Poisson's ratio, minimum optical phonon frequency and transverse speed of sound for a set of crystals of space group Pmm2 that contain germanium

This table covers 7 crystals of space group Pmm2 that contain germanium. The columns give Poisson's ratio, minimum optical phonon frequency and transverse speed of sound, calculated with PET-OMat-S using UPET.

| crystal | Poisson's ratio | min. optical phonon at Γ (cm⁻¹) | transverse speed of sound (km/s) |
|---|---|---|---|
| V2GeSnH2 | 0.2553 | 92 | 3.23 |
| Zr4SiGe3 | 0.2973 | 86 | 2.84 |
| Ni6Si5Ge | 0.3592 | 82 | 2.81 |
| TiTaSiGe | 0.3369 | 72 | 2.48 |
| RuMoSiGe | 0.3616 | 50 | 2.63 |
| IrMoSiGe | 0.3692 | 40 | 2.30 |
| Ge5Pb3 | 0.3641 | 26 | 1.32 |

The minimum optical phonon frequency ranges from 26 cm⁻¹ for Ge5Pb3 to 92 cm⁻¹ for V2GeSnH2. Sorting by the minimum optical phonon frequency roughly sorts the crystals by the transverse speed of sound as well, in the same direction. One exception involves TiTaSiGe and RuMoSiGe. Of the two, TiTaSiGe has the higher minimum optical phonon frequency, 72 cm⁻¹ to 50 cm⁻¹. Its transverse speed of sound, at 2.48 km/s, is lower than the 2.63 km/s of RuMoSiGe. These results do not tell us whether every crystal here can be made. Some of them exist only on paper.